In this example, VASP and EV93 were used to calculate the band gap, ionisation energy and electron affinity for 7 films that contain oxygen, and the results are collected in the table below. These calculations start from structures that had already been relaxed with HSE06.

| crystal | crystal structure | film | band gap (eV) | ionisation energy (eV) | electron affinity (eV) |
|---|---|---|---|---|---|
| NbGaO4(010) | P2/c | 11.1 Å | 3.0 | 6.739 | 3.78 |
| GeO2(10-11) | P3_121 | 3.4 Å | 0.7 | 6.123 | 5.41 |
| CoAs2O6(10-11) | P-31m | 12.1 Å | 1.0 | 5.979 | 4.99 |
| GaBiO3(001) | Pcca | 19.8 Å | 2.3 | 4.234 | 1.94 |
| Ba3Lu2O6(101) | I4/mmm | 4.2 Å | 1.9 | 3.557 | 1.67 |
| SrO2(100) | Cmcm | 12.9 Å | 1.9 | 3.502 | 1.58 |
| Li2O(001) | Pnma | 5.8 Å | 2.0 | 3.146 | 1.19 |

One trend stands out: when the electron affinity is larger, the ionisation energy is in most cases higher too. Not every pair follows it. Compare GeO2(10-11) and NbGaO4(010): the electron affinity of GeO2(10-11) is 5.41 eV, that of NbGaO4(010) is 3.78 eV, but for the ionisation energy we find 6.123 eV for GeO2(10-11) and 6.739 eV for NbGaO4(010), so the ionisation energy of GeO2(10-11) is lower. Among these crystals, NbGaO4(010) has the highest ionisation energy (6.739 eV). The lowest value, 3.146 eV, is found for Li2O(001).